The table below lists the minimum direct gap and ionisation energy of 11 films with (101) faces. All values were calculated with HSE06@PBE in GPAW 26.7.0. The crystal structures had been relaxed beforehand with r2SCAN.

\begin{tabular}{lrrrr}
\hline
crystal & crystal structure & film & minimum direct gap (eV) & ionisation energy (eV) \\
\hline
MgF2(101) & rutile & 5.2 Å & 8.312 & 10.27 \\
NaReO4(101) & I4\_1/a & 9.8 Å & 5.427 & 8.24 \\
Hf2N2O(101) & I4/mmm & 7.4 Å & 4.240 & 5.79 \\
ZnGa2S4(101) & I-42m & 4.7 Å & 3.345 & 7.10 \\
SiGe2(101) & I4\_1/amd & 3.9 Å, H-capped & 2.903 & 5.32 \\
RbInTe2(101) & I4/mcm & 5.6 Å & 2.788 & 4.92 \\
Bi2SeO2(101) & I4/mmm & 7.4 Å & 2.602 & 5.35 \\
TlS(101) & I4/mcm & 5.1 Å & 2.296 & 5.48 \\
ZnIn2Se4(101) & I-42m & 15.3 Å & 1.775 & 6.42 \\
InTlTe2(101) & I4/mcm & 10.9 Å & 1.715 & 5.16 \\
NaMgSb(101) & P4/nmm & 11.8 Å & 1.121 & 5.00 \\
\hline
\end{tabular}

A tendency was apparent for the ionisation energy to be higher in crystals whose minimum direct gap was larger. An exception to this tendency was SiGe2(101): its minimum direct gap was larger than that of ZnIn2Se4(101) (2.903 eV against 1.775 eV), yet its ionisation energy was lower (5.32 eV against 6.42 eV).

A further exception was RbInTe2(101), which had a larger minimum direct gap than TlS(101) (2.788 eV against 2.296 eV), yet its ionisation energy of 4.92 eV was lower than that of TlS(101), at 5.48 eV. Of the crystals in the table, MgF2(101) had the highest ionisation energy, at 10.27 eV, and RbInTe2(101) the lowest, at 4.92 eV.